The table below lists the volume per atom and density of 19 crystals that contain cadmium, as calculated with PBE in GPAW 26.7.0. The mean atomic mass is included for reference. It is fixed by the formula and does not come from the calculations.

| crystal | structure | mean atomic mass (u) | volume per atom (Å³) | density (g/cm³) |
|---|---|---|---|---|
| Na4Cd2CS2 | P4/mmm | 44 | 21.20 | 3.4 |
| MgCd2SeS2 | P3m1 | 65 | 26.13 | 4.2 |
| Zn3CdS4 | P-43m | 55 | 21.49 | 4.2 |
| CdP2 | Pa-3 | 58 | 21.73 | 4.4 |
| Zn5CdTeS5 | P3m1 | 61 | 22.38 | 4.5 |
| Cd2BiAsS6 | P312 | 70 | 25.72 | 4.5 |
| ZnCd2SeS2 | P3m1 | 72 | 25.08 | 4.8 |
| Cd4SeS3 | Amm2 | 78 | 26.77 | 4.8 |
| Cd2HgS3 | Imm2 | 87 | 26.29 | 5.5 |
| Cd5HgTe2SeS3 | Pm | 99 | 29.72 | 5.6 |
| ScInCdC2 | P-4m2 | 59 | 17.56 | 5.6 |
| ZnCdF4 | I4_1/amd | 42 | 12.25 | 5.7 |
| Cd2TeO | P3m1 | 92 | 25.09 | 6.1 |
| CdHgSeS | Pmm2 | 106 | 28.29 | 6.2 |
| CdAs | Pbca | 94 | 24.63 | 6.3 |
| HgCdSe2 | P3m1 | 118 | 30.23 | 6.5 |
| CdCo2O4 | spinel | 42 | 10.74 | 6.5 |
| ZnCd5O6 | C2/m | 60 | 12.95 | 7.7 |
| ZrCd2 | I4/mmm | 105 | 21.46 | 8.2 |

Crystals with a larger volume per atom are generally found to have a higher mean atomic mass as well, although the trend is not followed in every case. If MgCd2SeS2 is compared with ZrCd2, the tendency is seen to be reversed. The volume per atom of MgCd2SeS2 (26.13 Å³) is larger than that of ZrCd2 (21.46 Å³), whereas its mean atomic mass (65 u) is lower than that of ZrCd2 (105 u). A similar volume per atom does not guarantee a similar mean atomic mass. For Zn3CdS4 and ZrCd2, the volume per atom is 21.49 Å³ and 21.46 Å³, but the mean atomic mass is 55 u and 105 u. Averaged over the 4 crystals that contain mercury, the volume per atom comes to 28.63 Å³, against 21.01 Å³ for the crystals that do not.

It is known that PBE tends to give slightly larger volumes than measured. The densities are correspondingly slightly too low.